The following elastic constant C12, effective electron mass, elastic constant C44 and band gap of 6 crystals of space group Fm-3m that contain oxygen were calculated with VASP 6.6.1 at the r2SCAN level.

| crystal | C12 (GPa) | electron mass (mₑ) | C44 (GPa) | band gap (eV) |
|---|---|---|---|---|
| Ba2GaOsO6 | 128.5 | 1.20 | 111 | 0.760 |
| Sr2YFeO6 | 82.7 | 1.00 | 53 | 0.716 |
| Sr2LuFeO6 | 86.3 | 0.87 | 70 | 0.717 |
| Ca2NbAlO6 | 113.4 | 0.86 | 111 | 3.475 |
| Rb2TaNbO6 | 89.5 | 0.42 | 117 | 2.117 |
| SrGe2PbO6 | 131.7 | 0.17 | 159 | 0.438 |

As a rule, though not strictly, elastic constants C44 and elastic constants C12 rise together in this table. Rb2TaNbO6 and Ba2GaOsO6 go against this tendency: Rb2TaNbO6 has the higher elastic constant C44 (117 GPa against 111 GPa), yet its elastic constant C12 is lower (89.5 GPa against 128.5 GPa). The elastic constants C12 span 82.7 GPa (Sr2YFeO6) to 131.7 GPa (SrGe2PbO6).